This screening covered 16 hydrogen interstitials. Their defect formation energy and maximum shift of a host atom were computed with SevenNet-0 in SevenNet and are collected in the table.

| crystal | crystal structure | defect | defect formation energy (eV) | max. shift of a host atom (Å) |
|---|---|---|---|---|
| Na3As | P6_3/mmc | H interstitial, cell of 25 atoms | 0.086 | 0.65 |
| MgTe | wurtzite | H interstitial, cell of 37 atoms | 0.767 | 0.65 |
| ZnS | zinc blende | H interstitial, cell of 33 atoms | 1.153 | 0.54 |
| IrBiO4 | C2/c | H interstitial, cell of 37 atoms | −0.908 | 0.49 |
| SiGe | C2/m | H interstitial, cell of 37 atoms | 0.676 | 0.25 |
| YNbO4 | P2/c | H interstitial, cell of 25 atoms | 1.061 | 0.24 |
| In | fcc | H interstitial, cell of 28 atoms | 0.727 | 0.22 |
| MgO | zinc blende | H interstitial, cell of 33 atoms | 0.897 | 0.20 |
| Ba2ZrSnO6 | P4/mmm | H interstitial, cell of 31 atoms | 0.844 | 0.17 |
| Mg2SeS | R3m | H interstitial, cell of 33 atoms | 1.544 | 0.15 |
| W | bcc | H interstitial, cell of 33 atoms | 0.564 | 0.11 |
| Ta | bcc | H interstitial, cell of 33 atoms | −0.434 | 0.10 |
| YScInN3 | P3m1 | H interstitial, cell of 25 atoms | 0.969 | 0.08 |
| Pt | fcc | H interstitial, cell of 28 atoms | 0.602 | 0.05 |
| Ru | fcc | H interstitial, cell of 28 atoms | 0.995 | 0.03 |
| Pd | fcc | H interstitial, cell of 28 atoms | −0.274 | 0.02 |

Knowing the maximum shift of a host atom of a crystal in this set tells us little about its defect formation energy. The defect energies are given for neutral defects, with atoms exchanged with the pure elements.